Below are the work function and density of states near the Fermi level of 9 films with (110) faces that contain cobalt, all calculated with PBE in GPAW 26.7.0 with local orbitals.

| crystal | crystal structure | film | work function (eV) | DOS within 0.2 eV of the Fermi level (states/eV per atom) |
|---|---|---|---|---|
| AlCo(110) | – | 8 Å, Al at the surface | 4.79 | 0.7 |
| CoRuSi2(110) | P4/mmm | 8.2 Å | 4.76 | 0.4 |
| CoSi2(110) | fluorite | 9.5 Å | 4.72 | 0.6 |
| TiAlCo2(110) | – | 8 Å, Ti at the surface | 4.66 | 0.9 |
| Al2CoCu(110) | Cmme | 4.2 Å | 4.50 | 0.8 |
| MnGaCo2(110) | Heusler | 4.0 Å | 4.33 | 1.3 |
| CoCu3(110) | Fm-3m | 4.1 Å | 4.16 | 1.1 |
| FeCo(110) | CsCl type | 8.0 Å | 4.02 | 0.8 |
| FeCo3(110) | P4/mmm | 3.5 Å | 3.41 | 1.2 |

Of all the crystals here, AlCo(110) has the largest work function (4.79 eV) and FeCo3(110) the smallest (3.41 eV). Where the work function is larger, the density of states near the Fermi level tends to be lower. Against this, MnGaCo2(110) has a larger work function than FeCo(110) (4.33 eV against 4.02 eV), while its density of states near the Fermi level is higher: 1.3 states/eV per atom against 0.8 states/eV per atom. On average, the work function is 4.65 eV for the 3 crystals that contain aluminium and 4.23 eV for the others.